This table contains gap between filled and empty levels and substitution energy of 10 carbon-doped crystals that contain germanium. The values come from PBEsol calculations run in VASP 6.6.1.

```
crystal   crystal structure                                                                defect  gap between filled and empty levels (eV)  substitution energy (eV)
Si3Ge3N8               R-3m                                             C-doped, cell of 28 atoms                                     0.000                      3.69
Ge3As4                 P31c                                             C-doped, cell of 28 atoms                                     0.000                      2.20
Zr3Ge3N8               R-3m                                             C-doped, cell of 28 atoms                                     0.000                      3.48
Si5GeN8                R-3m                                             C-doped, cell of 28 atoms                                     0.000                      3.96
Ge5SnN8                R-3m                                             C-doped, cell of 28 atoms                                     0.000                      2.98
Si3Ge4Sn               Pmm2                                             C-doped, cell of 32 atoms                                     0.133                      1.42
GeSnTe2                 R3m                                             C-doped, cell of 32 atoms                                     0.159                      4.42
GeTe                     Cm  C-doped, −1.5% biaxial strain in the (11-20) plane, cell of 32 atoms                                     0.244                      4.08
Ge2TeS                   Cm                                             C-doped, cell of 32 atoms                                     0.293                      3.82
SiGe                  I-4m2    C-doped, −0.8% biaxial strain in the (001) plane, cell of 30 atoms                                     0.367                      1.46
```

The mean gap between filled and empty levels is 0.000 eV among the 4 crystals that contain nitrogen and 0.199 eV among the rest. Gap between filled and empty levels and substitution energy show no consistent connection in these data.